The table lists lattice parameter a and formation energy for 9 crystals of space group P-6m2 that contain tellurium, calculated with PET-OMat-S+D3(BJ) in UPET.

```
crystal   a (Å)  formation energy (eV/atom)
Ga2TeS   3.8541                     -0.4498
Al2TeSe  3.9088                     -0.4361
W2TeSe3  3.3319                     -0.4165
WTeSe    3.3863                     -0.2914
ZnPbTe2  4.3119                     -0.1136
GaTe     4.0957                     -0.3127
Ga2TeSe  3.9377                     -0.4086
GaInTe2  4.1980                     -0.2873
In2TeSe  4.1900                     -0.3712
```

The highest formation energy belongs to ZnPbTe2 (-0.1136 eV/atom), the lowest to Ga2TeS (-0.4498 eV/atom). Sorting by lattice parameter a roughly sorts by formation energy too: the larger the lattice parameter a, the higher the formation energy, on the whole. Compare Ga2TeSe with WTeSe: the lattice parameter a of Ga2TeSe is larger at 3.9377 Å (against 3.3863 Å), but its formation energy of -0.4086 eV/atom is lower than the -0.2914 eV/atom of WTeSe. The mean formation energy is -0.3848 eV/atom for the 5 crystals that contain selenium and -0.2908 eV/atom for all others. The formation energy climbs through the series Al2TeSe -0.4361 eV/atom, Ga2TeSe -0.4086 eV/atom, In2TeSe -0.3712 eV/atom, one group step at a time.